Here are 10 crystals that contain selenium. Their elastic constant C12, elastic constant C33, isotopically pure lattice thermal conductivity at 300 K and Debye temperature were calculated with PET-MAD-S 1.6 in UPET 0.3.1.

| crystal | C12 (GPa) | C33 (GPa) | lattice thermal conductivity at 300 K, single isotopes (W/(m K)) | elastic Debye temperature (K) |
|---|---|---|---|---|
| Cd4Te2SeS (P3m1) | 35 | 72 | 3 | 175 |
| MgHgSe2 (P-4m2) | 29 | 55 | 2 | 182 |
| CdSe (wurtzite) | 38 | 76 | 8 | 187 |
| MgCdSe2 (P-4m2) | 28 | 59 | 9 | 217 |
| LiGaSe2 (I-42d) | 25 | 55 | 10 | 244 |
| GaCuSe2 (I-42d) | 52 | 86 | 6 | 267 |
| ZnSe (wurtzite) | 43 | 117 | 20 | 273 |
| MgZn3Se4 (I-42m) | 46 | 79 | 15 | 274 |
| MgZn2SeS2 (I-4m2) | 30 | 88 | 15 | 324 |
| Mg3SeS2 (I-4m2) | 28 | 68 | 20 | 325 |

Where the isotopically pure lattice thermal conductivity at 300 K is higher, the Debye temperature is mostly higher as well. MgCdSe2 breaks the pattern relative to GaCuSe2, with a higher isotopically pure lattice thermal conductivity at 300 K (9 W/(m K) vs 6 W/(m K)) but a lower Debye temperature (217 K vs 267 K). For the 3 entries that contain zinc, the isotopically pure lattice thermal conductivity at 300 K averages 17 W/(m K). The remaining ones average 8 W/(m K).